Below are calculated values of the shear modulus and elastic constant C13 for 6 crystals that contain boron. The method throughout was rev-vdW-DF2, run in Quantum ESPRESSO.

| crystal | structure | shear modulus (GPa) | C13 (GPa) |
|---|---|---|---|
| BN | wurtzite | 384.18 | 57 |
| AlBCO | P3m1 | 64.24 | 16 |
| GaBAsN | P-6m2 | 41.14 | 3 |
| BP | P6_3/mmc | 48.14 | -1 |
| BP | R3m | 46.76 | -1 |
| BN | P6_3/mmc | 92.71 | -3 |

As far as this table goes, knowing the elastic constant C13 of a crystal tells one little about its shear modulus. For elastic constant C13, the extremes are BN (wurtzite) at 57 GPa and BN (P6_3/mmc) at -3 GPa, the former being the highest and the latter the lowest in the set.